### Crystals that contain silver: Young's modulus, elastic constant C12 and density

For 7 crystals that contain silver we ran PET-OMat-S calculations in UPET 0.3.1. The table shows the resulting Young's modulus, elastic constant C12 and density. We list the mean atomic mass for reference. It is obtained from the formula alone.

| crystal | structure | Young's modulus (GPa) | C12 (GPa) | mean atomic mass (u) | density (g/cm³) |
|---|---|---|---|---|---|
| RbAgC2N2 | R-3 | 9.4 | 4.7 | 41 | 2.442 |
| LiIn2AgTe4 | I-4 | 27.3 | 22.5 | 107 | 5.135 |
| AlAgTe2 | P-4m2 | 42.1 | 22.6 | 98 | 5.146 |
| AlTlAg2S4 | I-4 | 44.1 | 48.0 | 72 | 4.985 |
| ErAg4Re | F-43m | 90.0 | 82.2 | 131 | 11.467 |
| Al2NiAg | R3m | 104.6 | 85.8 | 55 | 6.103 |
| Ag2PtIr3 | P4mm | 221.5 | 101.8 | 165 | 17.462 |

In this set, every step up in Young's modulus is also a step up in elastic constant C12, so both properties give the same ranking. Among these crystals, Ag2PtIr3 has the highest elastic constant C12 (101.8 GPa) and RbAgC2N2 the lowest (4.7 GPa).